# Worked example: minimum direct gap, Debye temperature and elastic constant C12 of crystals of space group P3m1 that contain phosphorus

We start from a table of 13 crystals of space group P3m1 that contain phosphorus. The columns give the minimum direct gap, Debye temperature and elastic constant C12, which were obtained from PBE calculations run in VASP 6.6.1. Unlike the other columns, the mean atomic mass was not calculated with the method above but worked out from the formula.

```
crystal      mean atomic mass (u)  minimum direct gap (eV)  elastic Debye temperature (K)  C12 (GPa)
GaBPN                       31.38                    0.425                            745       70.1
Al2In4As3P3                 69.24                    0.407                            298       41.3
Li3LaBiP                    66.61                    0.928                            283       18.1
Al2SbP                      51.67                    0.201                            360       39.4
Li3LaAsP                    44.27                    0.902                            402       22.4
GaBP2                       35.62                    0.956                            602       46.7
Ga2InP3                     57.86                    0.780                            368       39.7
GaIn2P3                     65.38                    0.423                            322       38.7
B3P2N                       18.06                    0.558                           1056      121.3
Al4As3P                     45.46                    1.701                            407       47.7
Li3LaSbP                    52.08                    0.990                            337       19.2
Al6Sb2As3P                  55.10                    0.365                            350       39.7
Al2InAsP2                   50.94                    0.936                            374       42.6
```

Of all the crystals listed, B3P2N has the highest elastic constant C12, 121.3 GPa, while Li3LaBiP has the lowest, 18.1 GPa. There is a clear tendency here: where the Debye temperature is higher, the elastic constant C12 is usually higher too. An exception appears with Li3LaAsP and Al2In4As3P3. Although Li3LaAsP has the higher Debye temperature (402 K against 298 K), its elastic constant C12 of 22.4 GPa is lower than the 41.3 GPa of Al2In4As3P3. Now follow one element down its group in the periodic table: Li3LaAsP 22.4 GPa, Li3LaSbP 19.2 GPa, Li3LaBiP 18.1 GPa. The elastic constant C12 falls at each step.